Using Quantum ESPRESSO, the Poisson's ratio, band gap, volume per atom and bulk modulus were calculated at the PBEsol level for 9 crystals of three elements, and the values are summarised in the following table.

```
crystal,Poisson's ratio,band gap (eV),volume per atom (Å³),bulk modulus (GPa)
NaLiBr2 (P4/mmm),0.25,4.359,23.2,24.57
NaSrP (half-Heusler),0.26,1.563,28.3,34.75
Al2HgS4 (I-4),0.27,2.125,22.1,40.71
In4SbP3 (P-43m),0.30,0.000,27.5,58.85
MgZn2Se3 (I-4m2),0.33,1.584,23.5,59.49
SrAg2Ge2 (I4/mmm),0.29,0.000,20.8,73.32
BaPbO3 (cubic perovskite),0.26,0.000,15.7,115.55
ZrSnO3 (cubic perovskite),0.30,1.698,14.1,170.92
Zr2WSi2 (P4/mbm),0.23,0.000,16.7,184.29
```

Values of the bulk modulus range from 24.57 GPa for NaLiBr2 to 184.29 GPa for Zr2WSi2. In general, the volume per atom tends to be smaller where the bulk modulus is higher. This tendency is not without exceptions. In4SbP3 has a higher bulk modulus than NaLiBr2 (58.85 GPa against 24.57 GPa), yet its volume per atom is larger (27.5 Å³ against 23.2 Å³). It is well established that PBEsol tends to underestimate band gaps relative to measurement.